# The maximum atomic spin moment and density of states near the Fermi level of crystals of space group I4/mmm

The table below lists the maximum atomic spin moment and density of states near the Fermi level of 14 crystals of space group I4/mmm, all calculated at the r2SCAN level with the unnamed code.

```
crystal        max. spin moment of an atom (μB)  DOS within 0.2 eV of the Fermi level (states/eV per atom)
MnCo5Pd2                                  3.782                                                        0.5
MnCo5Pt2                                  3.736                                                        0.5
Ba2Fe2Se2Cl2O                             3.525                                                        0.3
Fe2CoPt5                                  3.490                                                        0.5
In2FeF4                                   3.476                                                        0.6
ThMn2                                     3.389                                                        1.1
Fe4Co3Ni                                  3.107                                                        0.8
FeCo2                                     2.900                                                        0.7
Al2FeNi5                                  2.818                                                        0.5
Al3Fe4                                    2.654                                                        0.5
Sc2Zn4FeGe2                               2.559                                                        0.3
CoAgSn                                    1.529                                                        0.4
Ru2Ge3                                    0.620                                                        0.4
Zn2Ni5Cu                                  0.516                                                        0.8
```

As far as these crystals are concerned, the density of states near the Fermi level and the maximum atomic spin moment seem to vary independently. Averaged over the 3 crystals that contain manganese, the maximum atomic spin moment is 3.636 μB, compared with 2.472 μB for the others.